Calculations with PBEsol in PySCF supplied the densities of states near the Fermi level shown below for 10 crystals that contain oxygen. The column of mean atomic mass is fixed by the formula of each crystal and is not a computed result.

| crystal | structure | DOS within 0.2 eV of the Fermi level (states/eV per atom) | mean atomic mass (u) |
|---|---|---|---|
| Pb3SO2 | P-3m1 | 0.028 | 114 |
| Pr2TeO2 | P-3m1 | 2.126 | 88 |
| Pr2SeO2 | P-3m1 | 2.687 | 79 |
| YbHfWO6 | P4mm | 0.660 | 70 |
| YbWSnO6 | P4mm | 0.695 | 64 |
| HfNbO4 | P-4m2 | 0.627 | 56 |
| YO | rock salt | 0.374 | 52 |
| Ba2FeMoO6 | Fm-3m | 0.182 | 52 |
| NdVO3 | cubic perovskite | 1.321 | 49 |
| Ga2CO | P-6m2 | 0.096 | 42 |

Sorting the crystals by density of states near the Fermi level leaves the mean atomic mass without any clear pattern. At one end of the range stands Pr2SeO2, with a density of states near the Fermi level of 2.687 states/eV per atom. At the other stands Pb3SO2, with 0.028 states/eV per atom.